# Computed defect formation energy, maximum shift of a host atom and outward shift of the neighbours of strontium vacancies

For 8 strontium vacancies, defect formation energy, maximum shift of a host atom and outward shift of the neighbours were calculated with PET-OMat-S+D3(BJ) in UPET and are tabulated below.

| crystal | crystal structure | defect | defect formation energy (eV) | max. shift of a host atom (Å) | mean outward shift of neighbours (Å) |
|---|---|---|---|---|---|
| Sr3GaP3 | Cmce | Sr vacancy (8-fold site), cell of 27 atoms | 4.3 | 0.3 | 0.000 |
| SrB6 | Pm-3m | Sr vacancy, cell of 55 atoms | 2.2 | 0.0 | −0.008 |
| Sr2MgB2S6 | C2/m | Sr vacancy, cell of 32 atoms | 5.9 | 1.0 | 0.065 |
| Sr3GaN3 | P6_3/m | Sr vacancy, cell of 27 atoms | 5.2 | 0.4 | 0.087 |
| SrTiO3 | I4/mcm | Sr vacancy, cell of 29 atoms | 9.1 | 0.2 | 0.042 |
| CsSrCl3 | Cmcm | Sr vacancy, cell of 29 atoms | 9.4 | 0.9 | 0.337 |
| Sr3Te2Se | P-6m2 | Sr vacancy (next to 6 Te), cell of 23 atoms | 5.6 | 0.0 | 0.001 |
| SrLiTiH6 | F-43m | Sr vacancy, cell of 35 atoms | 1.8 | 0.5 | 0.249 |

Where the outward shift of the neighbours is larger, the maximum shift of a host atom is usually larger too. Compared with the Sr vacancy in Sr2MgB2S6, the Sr vacancy in SrLiTiH6 has a larger outward shift of the neighbours, 0.249 Å against 0.065 Å, but a smaller maximum shift of a host atom, 0.5 Å against 1.0 Å. The defects are neutral, and their energies refer to atoms exchanged with the pure elements.